Crystals of space group R3: minimum direct gaps

I ran G0W0@PBEsol calculations in VASP for 11 crystals of space group R3, and the table collects the resulting minimum direct gaps. The geometries were relaxed beforehand, using PBEsol. No calculation lies behind the mean atomic mass. The formula fixes it.

```
crystal     minimum direct gap (eV)  mean atomic mass (u)
AlGa4InP6                      2.06                    51
AlIn3O6                        3.32                    47
AlGaIn2O6                      3.97                    42
Zn2SiSnO6                      4.33                    37
MgZn2O3                        2.93                    34
Al2GaInO6                      5.40                    33
Al3InO6                        5.93                    29
Mg2ZrTiO6                      6.07                    28
NaLiTiMoO6                     3.86                    27
Mg2TiGeO6                      5.63                    27
Mg2TiSiO6                      6.02                    22
```

The minimum direct gaps range from 2.06 eV for AlGa4InP6 up to 6.07 eV for Mg2ZrTiO6. As a rule of thumb, the minimum direct gap and the mean atomic mass pull in opposite directions here: where the minimum direct gap is larger, the mean atomic mass tends to be lower. The tendency does not hold for Al2GaInO6 compared with NaLiTiMoO6. Although the minimum direct gap of Al2GaInO6 is larger (5.40 eV against 3.86 eV), its mean atomic mass, 33 u, is higher than the 27 u of NaLiTiMoO6. AlGaIn2O6 and MgZn2O3 also go against the trend. With 3.97 eV, the minimum direct gap of AlGaIn2O6 is larger than the 2.93 eV of MgZn2O3, but its mean atomic mass is higher, at 42 u compared with 34 u. On average, the minimum direct gap is 5.39 eV for the 4 crystals that contain titanium and 3.99 eV for the rest.